# Maximum atomic spin moment, distance to the site's neighbours, gap between filled and empty levels and change in volume per atom of carbon-doped crystals

We calculated the maximum atomic spin moment, distance to the site's neighbours, gap between filled and empty levels and change in volume per atom of 16 carbon-doped crystals. The method was r2SCAN, and the runs were done in the unnamed plane-wave code.

| crystal | crystal structure | defect | max. spin moment of an atom (μB) | mean distance to neighbours (Å) | gap between filled and empty levels (eV) | change in volume (%) |
|---|---|---|---|---|---|---|
| ZrSiO4 | I4_1/amd | C-doped, cell of 36 atoms | 0.917 | 1.7802 | 1.794 | 1.311 |
| In2Si2O7 | C2/m | C-doped, cell of 44 atoms | 0.957 | 1.8013 | 1.566 | 1.183 |
| Si3N4 | P6_3/m | C-doped, cell of 42 atoms | 0.405 | 1.8097 | 1.680 | 0.967 |
| CdSiN2 | Pna2_1 | C-doped, cell of 32 atoms | 0.369 | 1.8400 | 0.544 | 0.961 |
| Si3Ge3N8 | P-6 | C-doped, cell of 42 atoms | 0.428 | 1.8521 | 1.425 | 0.899 |
| Si2Ge3SnN8 | Pm | C-doped, cell of 28 atoms | 0.441 | 1.8915 | 1.086 | 1.296 |
| Si2GeN4 | Imma | C-doped, cell of 28 atoms | 0.335 | 1.9430 | 0.090 | 1.209 |
| Sr6AlGaN6 | P-6 | C-doped, cell of 28 atoms | 0.462 | 1.9528 | 0.500 | 1.090 |
| ZnAl6SiN8 | Pm | C-doped, cell of 32 atoms | 0.344 | 1.9703 | 0.943 | 1.014 |
| AlGa4InN6 | Cm | C-doped, cell of 36 atoms | 0.288 | 2.0014 | 0.000 | 0.723 |
| Al2GaInN4 | Cm | C-doped, cell of 32 atoms | 0.331 | 2.0138 | 0.271 | 0.968 |
| Al3GaIn2N6 | P3m1 | C-doped, cell of 36 atoms | 0.399 | 2.0145 | 0.242 | 0.989 |
| ScGa2N3 | P6_3mc | C-doped, cell of 48 atoms | 0.449 | 2.0589 | 0.709 | 0.478 |
| Sn3N4 | P31c | C-doped, cell of 28 atoms | 0.551 | 2.1102 | 0.719 | 0.680 |
| Li3N | P6/mmm | C-doped, cell of 32 atoms | 0.387 | 2.1139 | 0.130 | 2.715 |
| ScTaO4 | P2/c | C-doped, cell of 24 atoms | 1.081 | 2.1878 | 1.401 | 2.116 |

C-doped ScTaO4 has the largest maximum atomic spin moment here, 1.081 μB. C-doped AlGa4InN6 has the smallest, 0.288 μB. Put the gap between filled and empty levels next to the maximum atomic spin moment. Where the gap between filled and empty levels is larger, the maximum atomic spin moment is mostly larger as well. C-doped Si3N4 and C-doped Sn3N4 break the pattern. The gap between filled and empty levels of C-doped Si3N4 is larger: 1.680 eV against 0.719 eV. But its maximum atomic spin moment is smaller: 0.405 μB against 0.551 μB.